**Computed quasiparticle mass enhancement, maximum lasting d-shell moment and Sommerfeld coefficient for crystals of space group Cmmm**

For 14 crystals of space group Cmmm, we calculated the quasiparticle mass enhancement, maximum lasting d-shell moment and Sommerfeld coefficient with PBEsol+DMFT, using w2dynamics, and the results are collected in the table below. Before these calculations, the structures had been relaxed with PBEsol. The calculations assume a paramagnet at 600 K. The column for mean atomic mass is derived from each formula and does not depend on the calculations.

| crystal | mass enhancement | max. lasting moment of a d shell (μB) | Sommerfeld coefficient γ (mJ/(K²·mol of atoms)) | mean atomic mass (u) |
|---|---|---|---|---|
| CdCo6Cu2Si3 | 1.5 | 0.211 | 2.162 | 56.4 |
| V2ZnAl5 | 1.4 | 0.389 | 1.598 | 37.8 |
| Cr5Co | 2.0 | 0.851 | 9.143 | 53.2 |
| MnIr5 | 2.0 | 1.693 | 4.674 | 169.3 |
| Al3Fe4Ni | 1.8 | 0.651 | 4.966 | 45.4 |
| BaCu3O4 | 3.0 | 0.444 | 2.801 | 49.0 |
| Cr5Ni | 1.4 | 0.571 | 3.360 | 53.1 |
| MnCr5 | 1.3 | 0.354 | 2.603 | 52.5 |
| NbSi3O8 | 1.2 | 0.209 | 0.308 | 25.4 |
| AuPd3 | 1.2 | 0.119 | 4.412 | 129.1 |
| Al3Pd5 | 1.0 | 0.015 | 0.814 | 76.6 |
| CrNi5 | 2.2 | 1.640 | 7.417 | 57.6 |
| Zn2CdCo6Si3 | 1.4 | 0.164 | 1.878 | 56.8 |
| TiVO4 | 3.1 | 0.888 | 9.839 | 27.1 |

The Sommerfeld coefficient ranges from 0.308 mJ/(K²·mol of atoms) for NbSi3O8 up to 9.839 mJ/(K²·mol of atoms) for TiVO4. There is a broad tendency for the maximum lasting d-shell moment to be larger in crystals whose Sommerfeld coefficient is larger. An exception is AuPd3: its Sommerfeld coefficient is larger than that of V2ZnAl5 (4.412 mJ/(K²·mol of atoms) against 1.598 mJ/(K²·mol of atoms)), yet its maximum lasting d-shell moment is smaller (0.119 μB against 0.389 μB). Averaged over the 3 crystals that contain silicon, the Sommerfeld coefficient is 1.449 mJ/(K²·mol of atoms), compared with 4.693 mJ/(K²·mol of atoms) for the remaining ones.